This entry collects electron affinity, ionisation energy, minimum direct gap and surface energy for 18 films that contain tellurium. None of the values is measured: I calculated all of them in GPAW 26.7.0 with PBE.

```
crystal            crystal structure    film  electron affinity (eV)  ionisation energy (eV)  minimum direct gap (eV)  surface energy (J/m²)
GaInTe2(11-20)                  R-3m   8.6 Å                     4.8                   4.987                     0.38                  0.222
TeO3(100)                       Pnma  13.2 Å                     8.5                   8.915                     0.50                  1.120
Pd2TeSe3(100)                   P2_1  18.2 Å                     4.3                   4.729                     0.52                  0.363
SrPbTe2(11-20)                  R-3m   7.1 Å                     3.5                   4.075                     0.57                  0.512
Hg3TeSeS(11-20)                 P3m1   6.7 Å                     4.6                   5.329                     0.77                  0.134
Ge2SnTe2S(010)                    Cm   6.3 Å                     4.2                   4.767                     0.82                  0.305
Ge2SnTeSe2(11-20)               P3m1   8.3 Å                     4.1                   4.843                     0.91                  0.192
SnPb4Te4Se(100)                 Imm2   4.6 Å                     3.6                   4.540                     0.99                  0.146
Cd2SnTe3(100)                 I4/mmm   4.4 Å                     4.0                   5.059                     1.01                  0.139
ZnCdHgTe3(010)                  Imm2   6.9 Å                     3.9                   5.113                     1.17                  0.201
PbTe(001)                  rock salt   6.6 Å                     3.3                   4.559                     1.23                  0.111
Pb2TeSe(11-20)                  R-3m   4.5 Å                     3.5                   4.817                     1.37                  0.168
ZnCdTe2(11-20)                   R3m   9.0 Å                     3.8                   5.305                     1.52                  0.194
KNaTe(001)                      Pnma   9.4 Å                     1.7                   3.484                     1.80                  0.261
Zn4Te2SeS(010)                    Cm   6.3 Å                     3.6                   5.519                     1.91                  0.281
Cd3TeSeS(11-20)                 P3m1   4.4 Å                     3.7                   5.715                     1.97                  0.179
ZnCdTeSe(11-20)                 P3m1   4.4 Å                     3.5                   5.790                     2.32                  0.180
Rb2TeCl6(111)                  Fm-3m  18.3 Å                     3.5                   6.235                     2.75                  0.043
```

Where one crystal has a larger minimum direct gap than another, its electron affinity is usually smaller. The electron affinity of ZnCdHgTe3(010) is larger than that of SrPbTe2(11-20) (3.9 eV against 3.5 eV), even though ZnCdHgTe3(010) has the larger minimum direct gap (1.17 eV against 0.57 eV). I also find the tendency broken by Cd3TeSeS(11-20) and PbTe(001). The minimum direct gap of Cd3TeSeS(11-20) is larger, 1.97 eV compared with 1.23 eV for PbTe(001), but its electron affinity is larger, at 3.7 eV against 3.3 eV. I find the largest electron affinity for TeO3(100) and the smallest for KNaTe(001), at 8.5 eV and 1.7 eV respectively.